The following table gives the change in volume per atom and distance to the site's neighbours for 14 point defects in crystals that contain manganese. These values come from PBEsol calculations carried out in VASP.

```
crystal     crystal structure                                             defect  change in volume (%)  mean distance to neighbours (Å)
ZrMn4Al8               I4/mmm                                           6.25% Ga                  −0.1                           2.8284
MnPt                   P4/mmm                         Zn-doped, cell of 32 atoms                  −0.5                           2.7240
MnNi2Sb               Heusler                         Al-doped, cell of 32 atoms                   1.8                           2.6961
MnAl12                   Im-3                         Ni-doped, cell of 26 atoms                  −1.9                           2.6830
MnSi                    P2_13                                           12.5% Zn                   2.0                           2.5963
VMn                 CsCl type                         Ag-doped, cell of 32 atoms                   1.2                           2.5704
Mn3Ge                P6_3/mmc                                           16.7% Ga                  −0.2                           2.5491
MnNi                CsCl type                                             25% Pt                   6.7                           2.5398
MnCo6Pt                P4/mmm                                           4.17% Zn                   2.2                           2.5313
LaMn2Si2               I4/mmm    25% Sb, −1.5% biaxial strain in the (001) plane                   4.7                           2.5155
MnNi3              Cu3Au type                                           8.33% Al                   1.9                           2.5141
Ca2MnFeSi2              P-4m2                         Co-doped, cell of 24 atoms                  −0.2                           2.3024
Ca3MnO4                  C2/m  8.33% Sc, +0.5% biaxial strain in the (010) plane                  −1.0                           2.1927
KMnF3        cubic perovskite                         Cu-doped, cell of 40 atoms                  −1.6                           2.1088
```

Across these crystals, the change in volume per atom does not follow the distance to the site's neighbours in any clear way. MnNi with 25% Pt and MnNi3 with 8.33% Al have nearly the same distance to the site's neighbours (2.5398 Å and 2.5141 Å) but clearly different values of the change in volume per atom (6.7 % and 1.9 %).